Calculated gap between filled and empty levels and maximum atomic spin moment of point defects in crystals that contain oxygen

For 15 point defects in crystals that contain oxygen, the gap between filled and empty levels and maximum atomic spin moment given below were calculated with r2SCAN+rVV10 using the unnamed plane-wave code. Structures had previously been relaxed with r2SCAN.

```
crystal      crystal structure                                      defect  gap between filled and empty levels (eV)  max. spin moment of an atom (μB)
MgO                   wurtzite                                     2.78% N                                     1.391                             0.613
Ba3SrMo4O16                 P1                   F-doped, cell of 48 atoms                                     0.888                             0.404
Ta3VO10                   Amm2                  Mo-doped, cell of 42 atoms                                     0.717                             0.659
PbSb2S3O3                   Cm                Sb vacancy, cell of 26 atoms                                     0.545                             0.223
MgCdSiSnO6                  R3         Cd-on-Sn antisite, cell of 70 atoms                                     0.433                             0.245
Sc2AlInO6                   R3                  Pb-doped, cell of 40 atoms                                     0.413                             0.144
MgCo2O4                 spinel                Co vacancy, cell of 27 atoms                                     0.156                             0.370
LiCr3O8                   Pnnm  Cr vacancy (4-fold site), cell of 47 atoms                                     0.102                             2.283
Na2Be2O3                P2_1/c                  Hg-doped, cell of 28 atoms                                     0.053                             0.163
Ag3SeNO3                   R3c                   P-doped, cell of 32 atoms                                     0.000                             0.228
Zn3CdO4                   P3m1                   P-doped, cell of 48 atoms                                     0.000                             0.275
Na2CrO4                   Cmcm  Na vacancy (4-fold site), cell of 27 atoms                                     0.000                             0.087
MnCO3                     R-3c                 C vacancy, cell of 39 atoms                                     0.000                             4.265
MnMoO4                    P2/c         Mn-on-Mo antisite, cell of 24 atoms                                     0.000                             3.487
NiMoO4                    P2/c                   F-doped, cell of 24 atoms                                     0.000                             1.623
```

Among these crystals the maximum atomic spin moment is largest for the C vacancy in MnCO3 (4.265 μB) and smallest for the Na vacancy in Na2CrO4 (0.087 μB). No consistent connection between maximum atomic spin moment and gap between filled and empty levels appears in the table.